Films with (001) faces: mean nearest-neighbour distance and electron affinity

We report here the mean nearest-neighbour distance and electron affinity of 12 films with (001) faces, each calculated with PBE in VASP 6.6.1.

\begin{tabular}{lrrrr}
\hline
crystal & crystal structure & film & mean nearest-neighbour distance (Å) & electron affinity (eV) \\
\hline
TaAlO4(001) & C2/m & 6.2 Å & 1.88 & 2.6 \\
Cs2RbBr3(001) & – & 10 Å, Cs at the surface & 3.42 & 1.2 \\
CaWO4(001) & I4\_1/a & 8.6 Å & 1.91 & 3.7 \\
Ag2CO3(001) & P2\_1/m & 5.0 Å & 1.56 & 4.3 \\
SnO2(001) & Pa-3 & 10.3 Å & 2.06 & 6.8 \\
SnSe2(001) & Fd-3m & 5.5 Å & 2.64 & 4.9 \\
ZrTiO4(001) & P2\_1 & 5.1 Å & 1.94 & 1.9 \\
MgS(001) & – & 10 Å, Mg at the surface & 2.56 & 2.7 \\
K3Ag2F5(001) & – & 14 Å, Ag at the surface & 2.55 & 4.5 \\
Ba2SnO4(001) & I4/mmm & 13.4 Å & 2.28 & 1.4 \\
NbAlO4(001) & C2/m & 18.7 Å & 1.87 & 3.6 \\
TlI(001) & rock salt & 3.6 Å & 3.57 & 2.6 \\
\hline
\end{tabular}

Within this set, the electron affinity shows no evident dependence on the mean nearest-neighbour distance. At 6.8 eV, the electron affinity of SnO2(001) is the largest in the table. That of Cs2RbBr3(001), 1.2 eV, is the smallest.